## The distance to the site's neighbours and change in volume per atom of point defects in crystals that contain phosphorus from calculation

For 14 point defects in crystals that contain phosphorus, the table gives the distance to the site's neighbours and change in volume per atom as calculated with MACE-MPA-0 in MACE 0.3.16.

```
crystal     crystal structure                                                               defect  mean distance to neighbours (Å)  change in volume (%)
In6SbAs2P3               P31m                                            C-doped, cell of 36 atoms                            2.273                -2.159
CdSiP2                  I-42d                                            W-doped, cell of 32 atoms                            2.368                -2.079
Ga2AsP                    R3m                                                             12.5% Si                            2.383                -1.165
GaP               zinc blende                                           Fe-doped, cell of 32 atoms                            2.281                -0.987
AlGa4InP6                P3m1                                           Fe-doped, cell of 36 atoms                            2.309                -0.781
Al5As4P                   R3m                                            S-doped, cell of 40 atoms                            2.500                -0.407
Li3P                 P6_3/mmc   Cd-doped, +2% biaxial strain in the (0001) plane, cell of 72 atoms                            2.794                 0.139
Al4AsP3                 P-4m2  Se-doped, +1.5% biaxial strain in the (001) plane, cell of 32 atoms                            2.560                 0.295
AlIn4As2P3                R3m                                           Si-doped, cell of 30 atoms                            2.572                 0.371
Al2GaIn2P5                R3m                                           Si-doped, cell of 30 atoms                            2.426                 0.541
SrSnP                  P4/nmm                                                               25% Sb                            2.462                 0.638
AlIn3AsP3                P3m1                                                             8.33% Si                            2.517                 0.686
GaInP2                    R3m                   14.3% Pb, +1.5% biaxial strain in the (0001) plane                            2.746                 1.173
In2CuPS2                I-4m2                                                               25% As                            2.500                 1.475
```

A larger distance to the site's neighbours mostly goes with a larger change in volume per atom. Cd-doped Li3P runs against this tendency: its distance to the site's neighbours is larger than that of In2CuPS2 with 25% As (2.794 Å vs. 2.500 Å), but its change in volume per atom is smaller (0.139 % vs. 1.475 %). The change in volume per atom ranges from -2.159 % for C-doped In6SbAs2P3 to 1.475 % for In2CuPS2 with 25% As.